We computed maximum lasting d-shell moment, band gap and maximum instantaneous d-shell moment with PBEsol+DMFT in w2dynamics for 10 crystals with the rock-salt structure, and the table gives the results. The crystal structures had been relaxed beforehand, using r2SCAN. The DMFT results are for the paramagnetic state at 600 K.

```
crystal,max. lasting moment of a d shell (μB),band gap (eV),max. instantaneous moment of a d shell (μB)
FeSe,3.8,1.6,3.8
NbB,0.0,0.0,1.6
NbS,0.2,0.0,1.8
CrN,2.8,0.3,3.0
MnO,4.9,3.1,4.9
PdTe,0.0,0.0,0.8
MoP,0.3,0.0,1.8
NiSi,0.0,0.0,1.0
FeS,3.8,2.2,3.8
MnS,4.5,1.1,4.6
```

The maximum lasting d-shell moment and the band gap tend to go up together: where the maximum lasting d-shell moment is larger, the band gap is mostly larger as well. Look at MnS and FeS to see that the rule is not strict: MnS has a larger maximum lasting d-shell moment (4.5 μB against 3.8 μB), but a smaller band gap (1.1 eV against 2.2 eV).